Films with (10-10) faces that contain carbon: calculated mean nearest-neighbour distance and density of states near the Fermi level

For 9 films with (10-10) faces that contain carbon, the mean nearest-neighbour distance and density of states near the Fermi level were calculated with PBE, using the unnamed code. The results are given in the following table.

```
crystal              crystal structure                    film  mean nearest-neighbour distance (Å)  DOS within 0.2 eV of the Fermi level (states/eV per atom)
NbC(10-10)                   NiAs type                   5.4 Å                                 2.15                                                       0.46
Ti3CN2(10-10)                    P-3m1                   7.9 Å                                 1.99                                                       0.41
TaNbC2(10-10)                        –   8 Å, C at the surface                                 2.19                                                       0.38
Nb2AlC(10-10)                 P6_3/mmc                  10.8 Å                                 2.32                                                       0.60
ZrTi2C3(10-10)                   P-3m1                   5.5 Å                                 2.02                                                       0.79
ScNbInC(10-10)                  P6_3mc                  14.1 Å                                 2.40                                                       0.59
Ta3Nb3P2C4(10-10)                    –   8 Å, P at the surface                                 2.26                                                       0.62
Ta3Nb3Si2C4(10-10)                   –  8 Å, Si at the surface                                 2.28                                                       0.74
Zr3HfNb2C3N3(10-10)               P31m                  14.3 Å                                 2.19                                                       0.39
```

The density of states near the Fermi level ranged from 0.38 states/eV per atom for TaNbC2(10-10) to 0.79 states/eV per atom for ZrTi2C3(10-10). For these crystals, the mean nearest-neighbour distance was not a useful guide to the density of states near the Fermi level, as the two showed no clear relation.